Calculated defect formation energy and maximum shift of a host atom of phosphorus interstitials in crystals that contain phosphorus

Calculations with MACE-MPA-0 in MACE provided the defect formation energy and maximum shift of a host atom for the 13 phosphorus interstitials in crystals that contain phosphorus in the following table.

| crystal | crystal structure | defect | defect formation energy (eV) | max. shift of a host atom (Å) |
|---|---|---|---|---|
| TaWMo2P4 | Cm | P interstitial, cell of 25 atoms | 3.9 | 0.3 |
| MoP | Amm2 | P interstitial, +2% biaxial strain in the (10-10) plane, cell of 33 atoms | 3.0 | 0.4 |
| RuP2 | Pnnm | P interstitial, cell of 25 atoms | 3.9 | 0.4 |
| GaIn5Sb2P4 | C222 | P interstitial, cell of 25 atoms | 1.8 | 0.7 |
| AlIn6As6P | Cm | P interstitial, cell of 29 atoms | 1.7 | 0.8 |
| BPO4 | I-4 | P interstitial, cell of 31 atoms | 4.4 | 0.9 |
| NiSi3P4 | I-42m | P interstitial, cell of 33 atoms | 2.3 | 0.9 |
| AlGaPN | P3m1 | P interstitial, +0.8% biaxial strain in the (0001) plane, cell of 33 atoms | 2.1 | 1.0 |
| Ga4AsP3 | Amm2 | P interstitial, cell of 33 atoms | 2.9 | 1.0 |
| AlIn3P4 | P-43m | P interstitial, cell of 33 atoms | 2.2 | 1.0 |
| BP | wurtzite | P interstitial, cell of 37 atoms | 5.4 | 1.0 |
| Al4As3P | Amm2 | P interstitial, cell of 65 atoms | 2.3 | 1.1 |
| ZrCuSiP | P4/nmm | P interstitial, cell of 33 atoms | 2.5 | 2.0 |

Between defect formation energy and maximum shift of a host atom, the table shows no evident trend. At 2.0 Å, the maximum shift of a host atom of the P interstitial in ZrCuSiP is the largest in the table, while the P interstitial in TaWMo2P4 has the smallest, 0.3 Å.

The defects are neutral, and their energies are for atoms exchanged with the pure elements.